Elastic constant C13, mean nearest-neighbour distance and density across crystals that contain copper

Here we have 12 crystals that contain copper. For each one, the elastic constant C13, mean nearest-neighbour distance and density were calculated with PET-OMat-S in UPET 0.3.1.

```
crystal     structure  C13 (GPa)  mean nearest-neighbour distance (Å)  density (g/cm³)
LiCuS        P4_2/mmc         53                               2.4136            3.935
CoNi2Cu4Pt       P4mm        170                               2.4707           10.899
Ni2Cu2Ir       I4/mmm        166                               2.5057           12.004
AlInNi2Cu2       P3m1         87                               2.5212            7.688
Ni2CuMo         P-6m2        123                               2.5448            9.232
CoCu2Ag         P-6m2         83                               2.5580            9.205
Al4CoCu3         P3m1         76                               2.5679            5.454
AlCu2W         P4/mmm        146                               2.5726           10.485
HfCu3        P6_3/mmc        102                               2.6450           10.524
NaCuCl2        P4/mmm         28                               2.6672            3.381
CuIr          WC type        124                               2.6707           15.736
Cu3Ag3Sn2         R3m         66                               2.7449            9.058
```

- In the table, CoNi2Cu4Pt has the highest elastic constant C13. That value is 170 GPa. At the other end sits NaCuCl2, with 28 GPa.
- The density and the elastic constant C13 tend to move together. A higher density usually comes with a higher elastic constant C13. There can be exceptions.
- Compare CuIr with CoNi2Cu4Pt. The density is 15.736 g/cm³ for CuIr and 10.899 g/cm³ for CoNi2Cu4Pt. The elastic constant C13 is 124 GPa for CuIr and 170 GPa for CoNi2Cu4Pt. So here the trend breaks, since the elastic constant C13 of CuIr is lower.